Collected here are 9 crystals of three elements together with their maximum atomic spin moment and formation energy, as calculated in VASP with PBE+U. The mean atomic mass needs no calculation of the crystal, since it follows from the formula alone.

```
crystal,mean atomic mass (u),max. spin moment of an atom (μB),formation energy (eV/atom)
Gd4Al16Ni3 (P4/mmm),53.8,6.9,-0.46
Eu3Ga7Cu4 (C2/m),85.6,6.7,-0.32
Eu2FeB4 (Ibam),57.6,6.7,0.40
Co2TcO4 (Imma),39.8,2.7,-1.54
CaCo2O3 (Pmmn),34.3,2.6,-1.86
Rb3V3O8 (P-3m1),38.4,1.8,-2.41
In2NiF5 (Cmcm),47.9,1.8,-2.15
BaNiF4 (Cmc2_1),45.3,1.8,-3.29
NaVF5 (Pnma),24.1,1.0,-3.09
```

- The largest maximum atomic spin moment belongs to Gd4Al16Ni3 (6.9 μB) and the smallest to NaVF5 (1.0 μB).
- Crystals with a higher formation energy tend to have a larger maximum atomic spin moment as well.
- Eu2FeB4 and Gd4Al16Ni3 provide a counterexample. The formation energy of Eu2FeB4 is higher (0.40 eV/atom against -0.46 eV/atom), but the maximum atomic spin moment of Eu2FeB4 is smaller (6.7 μB against 6.9 μB).
- The mean maximum atomic spin moment is 1.5 μB for the 3 crystals that contain fluorine and 4.6 μB for those that do not.